The table lists transverse speed of sound, band gap and longitudinal speed of sound for 11 crystals of space group Immm, calculated with r2SCAN in the unnamed code. Mean atomic masses follow from the formulas, not from the calculations.

| crystal | transverse speed of sound (km/s) | band gap (eV) | mean atomic mass (u) | longitudinal speed of sound (km/s) |
|---|---|---|---|---|
| Sn3Se2S | 2.29 | 0.0 | 91.02 | 4.06 |
| VCu2 | 2.50 | 0.0 | 59.34 | 5.53 |
| VPt2 | 2.69 | 0.0 | 147.03 | 5.06 |
| VPd2 | 2.81 | 0.0 | 87.93 | 5.58 |
| Ni2Mo | 3.23 | 0.0 | 71.11 | 6.32 |
| VNi2 | 3.36 | 0.0 | 56.11 | 6.56 |
| Hf2GeSnO8 | 3.67 | 2.7 | 56.36 | 6.77 |
| Sc4InN5 | 5.30 | 1.0 | 36.47 | 8.79 |
| Sc4GaN5 | 5.52 | 0.8 | 31.96 | 9.23 |
| Sc4AlN5 | 6.23 | 0.6 | 27.68 | 10.17 |
| Sc3Al2N5 | 6.23 | 1.0 | 25.89 | 10.31 |

Where the longitudinal speed of sound is higher, the transverse speed of sound is mostly higher as well. Compared with VPt2, VCu2 has the higher longitudinal speed of sound (5.53 km/s against 5.06 km/s), yet its transverse speed of sound of 2.50 km/s is lower than the 2.69 km/s of VPt2.